# Crystals of space group R-3 compared by density and volume per atom

The table below lists the density and volume per atom of 9 crystals of space group R-3, calculated with PET-MAD-S 1.6 in UPET 0.3.1. Unlike the other columns, the mean atomic mass is not computed but simply read off from the formula.

```
crystal	density (g/cm³)	mean atomic mass (u)	volume per atom (Å³)
BaTiO3	5.4	46.64	14.32
WSO6	6.5	38.99	9.92
Li8PbO6	4.3	23.91	9.17
KAsF6	3.5	28.50	13.71
KSbO3	4.5	41.77	15.45
Li2MoGeO6	4.9	27.85	9.45
Mo6SnS8	5.6	63.39	18.93
Ba2SrTeO6	6.1	58.59	15.91
NaTaO3	6.6	50.39	12.76
```

In general, where the volume per atom is larger, the mean atomic mass is higher too, with some exceptions. KSbO3 and NaTaO3 go against this: KSbO3 has a volume per atom of 15.45 Å³ and NaTaO3 one of 12.76 Å³, but the mean atomic mass is 41.77 u for KSbO3 and 50.39 u for NaTaO3, so that of KSbO3 is lower. Mo6SnS8 has the largest volume per atom in the table, at 18.93 Å³, and Li8PbO6 the smallest, at 9.17 Å³.